The table lists the formation energy, transverse speed of sound and lattice parameter c of 12 crystals of space group Cc that contain sulfur, calculated with PBEsol in the unnamed code.

```
crystal	formation energy (eV/atom)	transverse speed of sound (km/s)	c (Å)
GaCuTeS	-0.3976	2.4	6.82
Ag2HgSnTe3S	-0.1231	1.4	8.81
MgAg2SnTe3S	-0.3183	1.5	8.78
GaCuSeS	-0.5365	2.6	6.59
InCuSeS	-0.4617	2.1	6.91
NaH3SO5	-1.4556	2.4	7.96
AlGaTeS2	-0.7179	2.3	7.06
In2TeS2	-0.4325	1.7	7.12
GaInTeS2	-0.5167	1.8	7.12
Al2TeSeS	-0.7760	2.2	7.10
CdAg2SnTe3S	-0.1913	1.5	8.80
In2SeS2	-0.5423	1.6	7.41
```

GaCuSeS marks the upper end of the transverse speed of sound range with 2.6 km/s, and Ag2HgSnTe3S the lower end with 1.4 km/s. A higher transverse speed of sound mostly goes with a smaller lattice parameter c. NaH3SO5 and InCuSeS do not follow this: NaH3SO5 has the higher transverse speed of sound (2.4 km/s against 2.1 km/s), but its lattice parameter c is larger (7.96 Å against 6.91 Å). The mean transverse speed of sound is 1.5 km/s for the 3 crystals that contain tin and 2.1 km/s for all others.